Below are 9 nitrogen-doped crystals with their gap between filled and empty levels and maximum atomic spin moment. The values come from PBE0@PBE calculations in GPAW. Before these calculations, the structures were relaxed with PBE.

| crystal | crystal structure | defect | gap between filled and empty levels (eV) | max. spin moment of an atom (μB) |
|---|---|---|---|---|
| La2O3 | P-3m1 | N-doped, cell of 30 atoms | 2.7 | 0.275 |
| SiSn3O8 | Cmmm | N-doped, cell of 24 atoms | 3.4 | 0.306 |
| ZrO2 | Ccce | N-doped, −3.6% biaxial strain in the (110) plane, cell of 24 atoms | 2.4 | 0.225 |
| Mg2C2S3O3 | C2 | N-doped, cell of 30 atoms | 2.1 | 0.189 |
| SnO2 | P4_2/mnm | N-doped, cell of 24 atoms | 3.1 | 0.311 |
| KTaO3 | P4/mmm | N-doped, −1% biaxial strain in the (001) plane, cell of 30 atoms | 2.5 | 0.241 |
| Al2O3 | R-3c | N-doped, cell of 40 atoms | 3.6 | 0.267 |
| ZnBe3O4 | Amm2 | N-doped, cell of 32 atoms | 3.4 | 0.258 |
| GeO2 | P3_121 | N-doped, cell of 27 atoms | 3.9 | 0.309 |

The largest gap between filled and empty levels belongs to N-doped GeO2 (3.9 eV) and the smallest to N-doped Mg2C2S3O3 (2.1 eV). The maximum atomic spin moment and the gap between filled and empty levels tend to rise together.

N-doped SnO2 and N-doped Al2O3 go against this: N-doped SnO2 has the larger maximum atomic spin moment (0.311 μB against 0.267 μB), yet its gap between filled and empty levels is smaller (3.1 eV against 3.6 eV). The tendency also fails for N-doped La2O3 and N-doped ZnBe3O4. Although N-doped La2O3 has the larger maximum atomic spin moment of the two (0.275 μB, against 0.258 μB for N-doped ZnBe3O4), its gap between filled and empty levels is smaller: 2.7 eV as opposed to 3.4 eV. N-doped SnO2 and N-doped GeO2 have nearly the same maximum atomic spin moment (0.311 μB and 0.309 μB) but clearly different gaps between filled and empty levels (3.1 eV and 3.9 eV).